The table lists 13 sodium vacancies. For each, the maximum shift of a host atom, defect formation energy and outward shift of the neighbours come from SevenNet-0 calculations run in SevenNet.

\begin{tabular}{lrrrrr}
\hline
crystal & crystal structure & defect & max. shift of a host atom (Å) & defect formation energy (eV) & mean outward shift of neighbours (Å) \\
\hline
KNa4Cl5 & Immm & Na vacancy (site 1 of 2), cell of 29 atoms & 0.3 & 3.3 & 0.24 \\
Na4LiF5 & R-3m & Na vacancy (site 1 of 2), cell of 29 atoms & 0.2 & 5.3 & 0.16 \\
Na6CuAuO4 & Cmmm & Na vacancy (site 3 of 4), cell of 47 atoms & 0.4 & 1.9 & 0.15 \\
Na5AgF6 & P2/m & Na vacancy (site 3 of 3), cell of 23 atoms & 0.2 & 3.9 & 0.13 \\
Na6BrClO2 & Fm-3m & Na vacancy, cell of 39 atoms & 0.2 & 2.2 & 0.12 \\
NaS2 & I-42d & Na vacancy (4-fold site), cell of 23 atoms & 0.6 & 2.0 & 0.11 \\
Na2NbBiO6 & R3 & Na vacancy (site 1 of 2), cell of 29 atoms & 0.1 & 3.9 & 0.09 \\
KNaSb2O6 & R3 & Na vacancy, cell of 39 atoms & 0.3 & 3.2 & 0.05 \\
Na4Li2MnCl8 & I4/mmm & Na vacancy, cell of 29 atoms & 0.3 & 2.9 & 0.01 \\
NaCrSeS & R3m & Na vacancy, cell of 27 atoms & 0.1 & 1.7 & 0.01 \\
NaFeAs & P4/nmm & Na vacancy, cell of 23 atoms & 0.1 & 0.8 & 0.00 \\
NaPt2 & cubic Laves & Na vacancy, cell of 23 atoms & 0.1 & 1.1 & -0.03 \\
Na6GeSe & P-6m2 & Na vacancy (11-fold site), cell of 23 atoms & 0.8 & 0.3 & -0.26 \\
\hline
\end{tabular}

Of the crystals in the table, the Na vacancy in Na4LiF5 has the highest defect formation energy, 5.3 eV, and the Na vacancy in Na6GeSe the lowest defect formation energy, 0.3 eV. There is a tendency for the outward shift of the neighbours to be larger in crystals whose defect formation energy is higher. An exception is the Na vacancy in Na2NbBiO6: its defect formation energy is higher than that of the Na vacancy in Na6CuAuO4 (3.9 eV against 1.9 eV), yet its outward shift of the neighbours is smaller (0.09 Å against 0.15 Å). A further exception is the Na vacancy in KNaSb2O6 compared with the Na vacancy in Na6BrClO2. The Na vacancy in KNaSb2O6 has the higher defect formation energy (3.2 eV versus 2.2 eV), while its outward shift of the neighbours of 0.05 Å is smaller than that of the Na vacancy in Na6BrClO2, which is 0.12 Å.

Each defect is neutral, and its energy is taken relative to the pure elements with which atoms are exchanged.